Computed transverse speed of sound and lattice parameter a for crystals of space group P-4m2 that contain selenium

Below are transverse speed of sound and lattice parameter a of 14 crystals of space group P-4m2 that contain selenium, calculated with PET-MAD-S 1.6 using UPET 0.3.1.

| crystal | transverse speed of sound (km/s) | a (Å) |
|---|---|---|
| Ca2CdSe2F2 | 2.529 | 3.91 |
| Sr2CdSe2F2 | 2.366 | 4.08 |
| MgZnSe2 | 2.322 | 4.10 |
| MgCu2Se2 | 2.235 | 4.32 |
| Ba2CdSe2F2 | 2.131 | 4.29 |
| ZnCdSe2 | 1.983 | 4.14 |
| MgCdSe2 | 1.960 | 4.27 |
| InCuSe2 | 1.933 | 4.13 |
| Cd2SeS | 1.704 | 4.25 |
| MgHgSe2 | 1.656 | 4.32 |
| Cd2TeSe | 1.558 | 4.48 |
| HgCdSe2 | 1.436 | 4.37 |
| Hg2SeS | 1.319 | 4.29 |
| Hg4Te3Se | 1.192 | 4.59 |

The lattice parameter a and the transverse speed of sound tend to move in opposite directions: larger lattice parameter a, lower transverse speed of sound. An exception: MgCu2Se2 has a larger lattice parameter a than Cd2SeS (4.32 Å, 4.25 Å), and still its transverse speed of sound is higher (2.235 km/s, 1.704 km/s). The 3 crystals that contain fluorine have a mean lattice parameter a of 4.09 Å, the others 4.30 Å. The lattice parameter a grows steadily down the group: Ca2CdSe2F2 3.91 Å, Sr2CdSe2F2 4.08 Å, Ba2CdSe2F2 4.29 Å. Similar lattice parameter a does not mean similar transverse speed of sound: MgCdSe2 and Hg2SeS have 4.27 Å and 4.29 Å, but 1.960 km/s and 1.319 km/s.